Each row gives one of 11 crystals of four elements. The columns hold the effective hole mass and volume per atom, as calculated with PBEsol in the unnamed code.

<table>
<tr><th>crystal</th><th>structure</th><th>hole mass (mₑ)</th><th>volume per atom (Å³)</th></tr>
<tr><td>Al3SbAsP</td><td>Imm2</td><td>0.24</td><td>23.9</td></tr>
<tr><td>LaYAl2O6</td><td>I-42m</td><td>1.07</td><td>10.4</td></tr>
<tr><td>GaTlTeSe</td><td>Amm2</td><td>0.46</td><td>27.5</td></tr>
<tr><td>ScAl3Ga2N6</td><td>C2/m</td><td>0.63</td><td>9.2</td></tr>
<tr><td>BiSbP2O8</td><td>Pm</td><td>0.84</td><td>13.4</td></tr>
<tr><td>Mg2TaSb3O12</td><td>Cmm2</td><td>1.56</td><td>11.4</td></tr>
<tr><td>HfSiSn2O8</td><td>Cmmm</td><td>1.81</td><td>11.1</td></tr>
<tr><td>AlGa2In2N5</td><td>I-4m2</td><td>0.26</td><td>12.7</td></tr>
<tr><td>Cs3LaLu2S6</td><td>C2/m</td><td>0.63</td><td>28.3</td></tr>
<tr><td>Pb4TeSe2S</td><td>P4mm</td><td>0.21</td><td>29.3</td></tr>
<tr><td>Al6Sb3AsP2</td><td>Pmm2</td><td>0.24</td><td>24.9</td></tr>
</table>

A larger effective hole mass usually goes with a smaller volume per atom here. This is a tendency, not a strict rule. Mg2TaSb3O12 and ScAl3Ga2N6 do not fit the tendency. The effective hole mass is 1.56 mₑ for Mg2TaSb3O12 and 0.63 mₑ for ScAl3Ga2N6. The volume per atom is 11.4 Å³ for Mg2TaSb3O12 and 9.2 Å³ for ScAl3Ga2N6, so the volume per atom of Mg2TaSb3O12 is larger.

The volume per atom is largest for Pb4TeSe2S, with 29.3 Å³. It is smallest for ScAl3Ga2N6, with 9.2 Å³. Averaged over the 4 crystals that contain oxygen, the volume per atom is 11.6 Å³. Averaged over all others, it is 22.3 Å³.